### Films that contain lithium and their calculated electron affinity, band gap, surface energy and ionisation energy

Listed in this table are 7 films that contain lithium, together with their electron affinity, band gap, surface energy and ionisation energy. All values were calculated with PBE using Quantum ESPRESSO.

```json
[
  {"crystal": "Li2TaSbO6(11-20)", "crystal structure": "R-3", "film": "10.4 Å", "electron affinity (eV)": 4.803, "band gap (eV)": 2.300, "surface energy (J/m²)": 1.21, "ionisation energy (eV)": 7.1},
  {"crystal": "LiTaO3(11-20)", "crystal structure": "R-3", "film": "10.5 Å", "electron affinity (eV)": 2.928, "band gap (eV)": 4.110, "surface energy (J/m²)": 0.91, "ionisation energy (eV)": 7.0},
  {"crystal": "Na2LiCo3O6(100)", "crystal structure": "C2/m", "film": "18.9 Å", "electron affinity (eV)": 2.474, "band gap (eV)": 0.653, "surface energy (J/m²)": 0.69, "ionisation energy (eV)": 3.1},
  {"crystal": "Na2LiF3(10-10)", "crystal structure": "P-3m1", "film": "11.0 Å", "electron affinity (eV)": 1.588, "band gap (eV)": 5.079, "surface energy (J/m²)": 0.64, "ionisation energy (eV)": 6.7},
  {"crystal": "LiNbO3(10-11)", "crystal structure": "R-3", "film": "13.0 Å", "electron affinity (eV)": 3.701, "band gap (eV)": 3.698, "surface energy (J/m²)": 0.63, "ionisation energy (eV)": 7.4},
  {"crystal": "LiCdAs(110)", "crystal structure": "half-Heusler", "film": "8.9 Å", "electron affinity (eV)": 3.694, "band gap (eV)": 0.508, "surface energy (J/m²)": 0.46, "ionisation energy (eV)": 4.2},
  {"crystal": "Li3Bi(0001)", "crystal structure": "P6_3/mmc", "film": "12.8 Å", "electron affinity (eV)": 2.276, "band gap (eV)": 0.759, "surface energy (J/m²)": 0.33, "ionisation energy (eV)": 3.0}
]
```

The electron affinity ranges from 1.588 eV for Na2LiF3(10-10) to 4.803 eV for Li2TaSbO6(11-20). The ionisation energy generally increases with the electron affinity. Where the electron affinity is larger, the ionisation energy is for the most part higher too. Compare Na2LiCo3O6(100) and Na2LiF3(10-10): the electron affinity is larger for Na2LiCo3O6(100) (2.474 eV against 1.588 eV), whereas the ionisation energy of Na2LiCo3O6(100) is lower (3.1 eV against 6.7 eV). This does not follow the tendency. Averaged over the 4 crystals that contain oxygen, the electron affinity amounts to 3.477 eV. For the others, the average is 2.519 eV.